### Results for crystals that contain niobium: shear modulus, Poisson's ratio and Debye temperature

Below are the shear modulus, Poisson's ratio and Debye temperature of 10 crystals that contain niobium. They were calculated, not measured. The method was PBEsol, and the program was VASP.

```
crystal  structure  shear modulus (GPa)  Poisson's ratio  elastic Debye temperature (K)
TaNb6       I4/mmm                33.66             0.42                            239
NbRu        P4/mmm                61.43             0.39                            328
Nb3W5        Im-3m               113.73             0.32                            359
TiNbGe2       Cmmm                62.85             0.31                            385
CaNbNO2       P4mm                46.67             0.30                            454
Nb2As3P         Cm               100.27             0.22                            479
Ta2NbN3        P-6               188.51             0.25                            580
NbW2Si6       C222               163.10             0.20                            602
TaNbN2        Pmm2               243.35             0.22                            681
NbSi2       P6_422               149.75             0.18                            689
```

The table shows a tendency. A higher Poisson's ratio usually comes with a lower Debye temperature. Compare Ta2NbN3 with Nb2As3P. Ta2NbN3 has the higher Poisson's ratio of the two, 0.25 against 0.22. Its Debye temperature is still higher, 580 K against 479 K. This pair is an exception.